# Computed gap between filled and empty levels and change in volume per atom for a set of selenium-doped crystals

This table collects the gap between filled and empty levels and change in volume per atom of 8 selenium-doped crystals. The values come from PBEsol calculations carried out in the unnamed code.

```
crystal      crystal structure                      defect  gap between filled and empty levels (eV)  change in volume (%)
Zn2Sn2Sb3As                 C2  Se-doped, cell of 32 atoms                                       0.0                  -0.5
Th2SbIO2                  P4mm  Se-doped, cell of 24 atoms                                       0.0                  -2.0
Ga2In6As7P                  Pm  Se-doped, cell of 32 atoms                                       0.0                   1.1
Y2O3                      Ia-3  Se-doped, cell of 40 atoms                                       3.1                   2.8
In3AsP2                   P3m1  Se-doped, cell of 24 atoms                                       0.0                   2.3
BaSrCd4P4                 C2/m  Se-doped, cell of 30 atoms                                       0.0                   1.5
GaInP2                      Cm  Se-doped, cell of 36 atoms                                       0.0                   1.1
CdSiP2                   I-42d  Se-doped, cell of 32 atoms                                       0.5                   2.2
```

Crystals with a larger gap between filled and empty levels tend to have a larger change in volume per atom as well. Compare Se-doped CdSiP2 and Se-doped In3AsP2. The gap between filled and empty levels is larger for Se-doped CdSiP2 (0.5 eV) than for Se-doped In3AsP2 (0.0 eV), while the change in volume per atom is smaller for Se-doped CdSiP2 (2.2 %) than for Se-doped In3AsP2 (2.3 %). Crystals that contain phosphorus, 5 in number, show a mean change in volume per atom of 1.6 %, while the others show 0.1 %.